**Notes on band gaps of crystals that contain hafnium**

The table below lists the band gaps of 17 crystals that contain hafnium, which I calculated with PBE in PySCF. The geometries come from an earlier relaxation with PBE+D3(BJ). The mean atomic mass needs no calculation beyond the formula itself.

| crystal | band gap (eV) | mean atomic mass (u) |
|---|---|---|
| HfTe2 (CdI2 type) | 0.00 | 144.56 |
| Hf2Te3Se (P3m1) | 0.00 | 136.46 |
| ZrHfI8 (P2) | 1.76 | 128.49 |
| HfTeSe (P3m1) | 0.00 | 128.35 |
| Hf2TeSe3 (P3m1) | 0.00 | 120.25 |
| HfSe2 (CdI2 type) | 0.34 | 112.14 |
| HfPtSe2S2 (Pm) | 0.42 | 99.27 |
| HfSn3Se8 (P-4m2) | 0.00 | 97.20 |
| HfSeS (P6_3mc) | 0.69 | 96.51 |
| HfSeS (P3m1) | 0.60 | 96.51 |
| HfSeS (P2/m) | 0.50 | 96.51 |
| HfSnSe2S2 (P2/m) | 0.00 | 86.54 |
| Hf3SeS5 (P31m) | 0.85 | 86.08 |
| ZrHfSn3Se5S5 (P3m1) | 0.39 | 78.73 |
| HfGeSn3Se5S5 (P3m1) | 0.16 | 77.49 |
| HfSn3SeS7 (P3m1) | 0.40 | 69.83 |
| HfMoS4 (Pm) | 0.00 | 67.11 |

I see no clear relation between mean atomic mass and band gap in this table. Mean band gap: 0.00 eV for the 4 crystals that contain tellurium, 0.47 eV for the others.